## Calculated volume per atom and minimum direct gap for crystals of space group R3m that contain sulfur

We calculated the volume per atom and minimum direct gap of 10 crystals of space group R3m that contain sulfur with PBEsol in GPAW 26.7.0. The table gives the values.

```
crystal     volume per atom (Å³)  minimum direct gap (eV)
AuSbSeS                     28.0                    1.395
Tl3SbS3                     26.5                    1.112
SnSeS                       24.7                    0.558
Sn4TeS7                     24.2                    0.259
KNbS3                       22.9                    1.435
BeCd3SeS3                   22.3                    1.480
Na2Li2SeS                   20.8                    2.595
BaMgSO                      19.7                    2.505
Cs2CdSeSO6                  17.9                    3.556
CaMgSO                      15.5                    2.090
```

Of the crystals in the table, AuSbSeS had the largest volume per atom, at 28.0 Å³, and CaMgSO the smallest volume per atom, at 15.5 Å³. Crystals with a larger minimum direct gap mostly had a smaller volume per atom.

The tendency did not hold for AuSbSeS and Sn4TeS7. Although the minimum direct gap of AuSbSeS was larger (1.395 eV, compared with 0.259 eV), its volume per atom came out larger (28.0 Å³, compared with 24.2 Å³). A further deviation appeared when Na2Li2SeS was compared with CaMgSO. The volume per atom of Na2Li2SeS came out larger (20.8 Å³ against 15.5 Å³), although Na2Li2SeS had the larger minimum direct gap (2.595 eV against 2.090 eV).